# Crystals of four elements: calculated net spin moment per atom, formation energy and mean nearest-neighbour distance

The following table reports calculated net spin moment per atom, formation energy and mean nearest-neighbour distance for 15 crystals of four elements, obtained with PBE in the unnamed code. The mean atomic mass listed in the table is not a calculated quantity but follows directly from the chemical formula.

```
crystal               net moment per atom (μB)  formation energy (eV/atom)  mean nearest-neighbour distance (Å)  mean atomic mass (u)
VMnB2O6 (R-3)                              0.6                      −2.154                               1.5204                 22.35
ZrCo2WO8 (Amm2)                            0.7                      −1.696                               1.8341                 43.41
V3Ga2Fe3N2 (P-4m2)                         0.3                      −0.423                               2.0714                 48.78
Co2Ni2SiGe (Pm)                            0.2                      −0.343                               2.3376                 55.99
FeCoNiPt (P4mm)                            1.4                      −0.047                               2.4804                 92.14
Ta2MnCrW2 (C2/m)                           0.2                      −0.026                               2.6647                139.42
TiTaNbCo9 (Amm2)                           0.5                      −0.216                               2.5478                 71.01
Ca2RuSnO6 (P4/mmm)                         0.2                      −1.831                               2.1414                 39.59
Mn6AlAuC2 (P4/mmm)                         1.1                      −0.140                               2.0855                 57.76
Zn2CrAl3S8 (R-3m)                          0.2                      −0.971                               2.3712                 37.16
Co2Au4Pd3Sb3 (P3m1)                        0.3                       0.123                               2.5882                132.52
Fe3Co4Ni2Sn3 (P-3m1)                       1.2                      −0.011                               2.5734                 73.07
ZnCdNi2O4 (Cm)                             0.5                      −0.768                               1.9939                 44.90
FeCoNiPt (P4/mmm)                          1.4                      −0.109                               2.5190                 92.14
BaMnPbSb (Imm2)                            0.0                      −0.300                               3.0759                130.31
```

Values of the formation energy span the interval between −2.154 eV/atom, found for VMnB2O6, and 0.123 eV/atom, found for Co2Au4Pd3Sb3. The formation energy and the mean atomic mass are positively correlated: where the formation energy is higher, the mean atomic mass is usually higher too. This trend is not without exceptions. Fe3Co4Ni2Sn3 has a higher formation energy than BaMnPbSb (−0.011 eV/atom against −0.300 eV/atom), yet its mean atomic mass is lower (73.07 u against 130.31 u). The 4 crystals that contain oxygen have a mean formation energy of −1.612 eV/atom, compared with −0.224 eV/atom for the remaining crystals.